The following table gives the calculated effective electron mass and band gap for each of 15 crystals of space group Cm. All values were obtained with PBEsol in VASP 6.6.1.

```json
[
  {"crystal": "AlGa4InAs5P", "electron mass (mₑ)": 0.039, "band gap (eV)": 0.52},
  {"crystal": "Ga3In3AsP5", "electron mass (mₑ)": 0.060, "band gap (eV)": 0.41},
  {"crystal": "Mg2Cd6Te3Se4S", "electron mass (mₑ)": 0.088, "band gap (eV)": 0.69},
  {"crystal": "ZnCd6S7", "electron mass (mₑ)": 0.119, "band gap (eV)": 1.09},
  {"crystal": "Al2Ga4SbAs3P2", "electron mass (mₑ)": 0.119, "band gap (eV)": 0.42},
  {"crystal": "Na2HgSnSe3S", "electron mass (mₑ)": 0.127, "band gap (eV)": 0.30},
  {"crystal": "ZnIn2SeS3", "electron mass (mₑ)": 0.158, "band gap (eV)": 1.20},
  {"crystal": "Ga2B3N5", "electron mass (mₑ)": 0.436, "band gap (eV)": 2.85},
  {"crystal": "CuAg2Se3C3N3", "electron mass (mₑ)": 0.446, "band gap (eV)": 1.66},
  {"crystal": "TaNb3N4", "electron mass (mₑ)": 0.461, "band gap (eV)": 0.35},
  {"crystal": "Sc2GeSnO7", "electron mass (mₑ)": 0.504, "band gap (eV)": 3.51},
  {"crystal": "Mg4Pb4SeS7", "electron mass (mₑ)": 0.620, "band gap (eV)": 1.28},
  {"crystal": "Zr2HfSiO8", "electron mass (mₑ)": 0.943, "band gap (eV)": 3.56},
  {"crystal": "Ti2SnPb3O9", "electron mass (mₑ)": 1.331, "band gap (eV)": 2.25},
  {"crystal": "TiGeN2O", "electron mass (mₑ)": 1.507, "band gap (eV)": 2.09}
]
```

- The largest effective electron mass in the table belongs to TiGeN2O (1.507 mₑ), the smallest to AlGa4InAs5P (0.039 mₑ).
- On the whole, crystals with a larger effective electron mass also have a larger band gap.
- The tendency does not hold in every case. Compare TaNb3N4 and ZnCd6S7: the former has the larger effective electron mass (0.461 mₑ against 0.119 mₑ), but its band gap is smaller (0.35 eV against 1.09 eV).
- Averaged over the 4 crystals that contain oxygen, the effective electron mass is 1.071 mₑ. For the remaining crystals the mean is 0.243 mₑ.